**On the mean nearest-neighbour distance, formation energy and density of crystals that contain lithium**

The following table contains the mean nearest-neighbour distance, formation energy and density of 10 crystals that contain lithium. These values were obtained by calculation with LDA, run in VASP. Unlike the other columns, the mean atomic mass was taken from the formula rather than calculated.

| crystal | structure | mean nearest-neighbour distance (Å) | formation energy (eV/atom) | mean atomic mass (u) | density (g/cm³) |
|---|---|---|---|---|---|
| Li2Mg | cubic Laves | 2.858 | -0.01 | 12.7 | 1.135 |
| LiZn | CsCl type | 2.578 | -0.15 | 36.2 | 4.553 |
| Li2AgBi | Pm-3m | 2.774 | -0.30 | 82.7 | 7.699 |
| Li4Fe4TeSe3S4 | P3m1 | 2.197 | -0.55 | 46.5 | 4.410 |
| LiSbSe2 | Cm | 2.618 | -0.64 | 71.7 | 5.340 |
| Li2S3N2O3 | C2 | 1.532 | -0.71 | 18.6 | 2.472 |
| Na3LiS4 | P-3m1 | 2.461 | -0.94 | 25.5 | 2.213 |
| CsLiNb2S6 | R32 | 2.497 | -1.01 | 51.8 | 4.106 |
| LiHO | P4/nmm | 1.290 | -1.80 | 8.0 | 1.663 |
| LiLaP2O7 | I-4m2 | 1.783 | -2.57 | 29.1 | 4.726 |

The mean nearest-neighbour distance ranged from 1.290 Å for LiHO to 2.858 Å for Li2Mg. The formation energy and the mean nearest-neighbour distance generally rose together: a higher formation energy mostly went with a larger mean nearest-neighbour distance. This tendency did not hold for Li4Fe4TeSe3S4 and CsLiNb2S6. Although Li4Fe4TeSe3S4 had the higher formation energy (-0.55 eV/atom against -1.01 eV/atom), its mean nearest-neighbour distance of 2.197 Å was smaller than the 2.497 Å of CsLiNb2S6.

These calculations did not show whether all of the crystals could actually be made, and some of them existed only on paper.